Table of formation energy and density for crystals of two elements

For 12 crystals of two elements, the table gives the formation energy and density as calculated with PET-OMat-S in UPET.

| crystal | formation energy (eV/atom) | density (g/cm³) |
|---|---|---|
| CoPd (CsCl type) | 0.19 | 10.225 |
| Si3C (Pmn2_1) | 0.14 | 2.686 |
| Ni4N (Pm-3m) | 0.08 | 8.015 |
| Mn2Cr (Fmmm) | 0.05 | 8.030 |
| GeSn5 (P3m1) | 0.03 | 5.328 |
| MgPb (C2/m) | −0.04 | 7.170 |
| V2Se5 (Pbam) | −0.29 | 4.939 |
| In3Pd2 (P-3m1) | −0.47 | 8.890 |
| SrGe2 (CdI2 type) | −0.51 | 4.959 |
| YHg (CsCl type) | −0.52 | 9.299 |
| NbSi2 (Fddd) | −0.55 | 5.564 |
| La4As3 (I-43d) | −1.33 | 6.613 |

In this table, the density and the formation energy show no clear connection.